Listed are 13 crystals that contain antimony with their volume per atom, Poisson's ratio and band gap, each calculated with r2SCAN in GPAW.

| crystal | volume per atom (Å³) | Poisson's ratio | band gap (eV) |
|---|---|---|---|
| LiMgSb (half-Heusler) | 21.222 | 0.295 | 0.00 |
| LiPd2Sb (Heusler) | 15.896 | 0.377 | 0.00 |
| MnPd2Sb (Heusler) | 16.814 | 0.441 | 0.00 |
| LiLaCdSb2 (Pmmm) | 26.339 | 0.291 | 0.00 |
| Ga3InSb3As (P3m1) | 28.736 | 0.261 | 0.00 |
| SnSb (rock salt) | 28.764 | 0.274 | 0.00 |
| YSb (rock salt) | 29.860 | 0.240 | 0.00 |
| ScPdSb (half-Heusler) | 21.306 | 0.299 | 0.34 |
| VFeSb (half-Heusler) | 15.942 | 0.323 | 0.62 |
| NbFeSb (half-Heusler) | 17.352 | 0.287 | 0.75 |
| NaLi5Sb2 (P3m1) | 21.442 | 0.190 | 1.03 |
| TaFeSb (half-Heusler) | 17.290 | 0.278 | 1.07 |
| Li3SbTe4 (P-43m) | 39.391 | 0.257 | 1.11 |

Of the crystals listed, MnPd2Sb has the highest Poisson's ratio, at 0.441, and NaLi5Sb2 the lowest Poisson's ratio, at 0.190. The volume per atom and the Poisson's ratio tend to move in opposite directions across the table. An exception is SnSb: its volume per atom is larger than that of NaLi5Sb2 (28.764 Å³ against 21.442 Å³), yet its Poisson's ratio is higher (0.274 against 0.190). ScPdSb likewise departs from the trend. With a larger volume per atom than TaFeSb (21.306 Å³ against 17.290 Å³), it has a Poisson's ratio that is higher, 0.299 against 0.278. The Poisson's ratio decreases at each step of the series VFeSb 0.323, NbFeSb 0.287, TaFeSb 0.278, where a single element moves down its group.